Calculated mean nearest-neighbour distance, density and shear modulus for crystals that contain bromine

This table holds calculated mean nearest-neighbour distance, density and shear modulus for 9 crystals that contain bromine. The method is PET-OMat-S+D3(BJ), and the program is UPET.

```
crystal            mean nearest-neighbour distance (Å)  density (g/cm³)  shear modulus (GPa)
VBr2 (CdI2 type)                                 2.621             4.71                   18
Zn2PBr (R3m)                                     2.363             4.30                   14
Mg2PbIBr5 (Pm)                                   2.823             4.76                    9
Be2IBr3 (Cm)                                     2.227             3.74                    6
Bi4AsTe4Br (C2/m)                                3.037             7.79                   18
Cs3BrCl2 (Immm)                                  3.494             3.43                    6
Re3Te2Se2Br (P-1)                                2.574             8.74                   17
Zn4P2IBr (P3m1)                                  2.386             4.52                   12
Bi4AsSe4Br (C2/m)                                2.879             7.56                   17
```

VBr2 and Mg2PbIBr5 have nearly the same density, 4.71 g/cm³ and 4.76 g/cm³, but clearly different shear moduli: 18 GPa against 9 GPa. Crystals with a higher density mostly have a higher shear modulus too.

Compare Mg2PbIBr5 and Zn2PBr. The density of Mg2PbIBr5 is higher, 4.76 g/cm³ against 4.30 g/cm³, but its shear modulus is lower: 9 GPa against 14 GPa. The 3 crystals that contain iodine have a mean shear modulus of 9 GPa. The others average 15 GPa.

Some of these crystals exist only on paper, and calculations like these do not tell whether all of them can be made.